The following table contains calculated bulk modulus, maximum zone-centre phonon frequency without LO shift, Poisson's ratio and transverse speed of sound for 18 crystals that contain titanium. The calculations used PET-OMat-S as implemented in UPET.

```
crystal       structure  bulk modulus (GPa)  max. phonon at Γ, no LO shift (cm⁻¹)  Poisson's ratio  transverse speed of sound (km/s)
Hf2TiCN2           Imm2                 245                                   628            0.236                               3.8
HfTiSnN3           I4mm                 149                                   482            0.245                               3.2
Hf3Ti4N7           Immm                 253                                   568            0.262                               3.9
Sr2TiNbO6        P4/mmm                 168                                   626            0.270                               4.2
Ti2SnP         P6_3/mmc                 105                                   418            0.294                               3.0
Ti2VWO8            C2/m                 207                                   765            0.311                               4.0
Ti2MnFe          P4/mmm                 173                                   335            0.313                               3.4
TiNb4CN4            R3m                 273                                   653            0.314                               3.9
Ti3Ir3Si2Ge       P-62m                 200                                   425            0.321                               2.8
TiTaNb2N4          P4mm                 289                                   585            0.321                               3.6
Ti4Nb4Si5Ge3         Pm                 132                                   388            0.322                               3.0
HfTiNbWN4          P2/m                 293                                   589            0.330                               3.2
TiNb2N3          P4/mmm                 275                                   569            0.335                               3.8
Ti2NbMoSi4         Pmm2                 143                                   419            0.338                               3.1
TiZnNi2            Pmmm                 150                                   290            0.372                               2.4
Ti2Co3PtSi2          Pm                 159                                   353            0.384                               2.2
TiTaSiC             R3m                 173                                   648            0.389                               2.3
Ti3Zn              Pmm2                 101                                   238            0.397                               2.1
```

The table shows a tendency for the maximum zone-centre phonon frequency without LO shift to rise with the bulk modulus. TiTaNb2N4 departs from this tendency: its bulk modulus is higher than that of Ti2VWO8 (289 GPa against 207 GPa), yet its maximum zone-centre phonon frequency without LO shift is lower (585 cm⁻¹ against 765 cm⁻¹).